### The band gaps of crystals that contain strontium

The table below holds 8 crystals that contain strontium. Its columns give the band gaps. The values come from calculations with revPBE in GPAW. Before these calculations, all structures had been relaxed with PBEsol. Mean atomic mass needs no calculation of the crystal. The formula fixes it.

```
crystal      structure  band gap (eV)  mean atomic mass (u)
SrAl4           I4/mmm           0.00                    39
BaSrTi2O6           Pm           2.08                    42
Sr2TiRuO6       P4/mmm           0.00                    42
Ba2SrTi3O9        Cmmm           1.88                    43
BaSr2TiMoO8        R3m           2.79                    45
SrClF           P4/nmm           6.07                    47
BaSrZr2O6       P4/mmm           3.32                    50
SrBrF           P4/nmm           5.32                    62
```

The mean band gap is 1.69 eV for the 4 crystals that contain titanium. It is 3.68 eV for the others. A larger band gap usually means a higher mean atomic mass in this table. The link is a tendency, not an exact one. Compare BaSrTi2O6 with Ba2SrTi3O9. The band gap of BaSrTi2O6 is larger, 2.08 eV against 1.88 eV. But the mean atomic mass of BaSrTi2O6 is lower, 42 u against 43 u.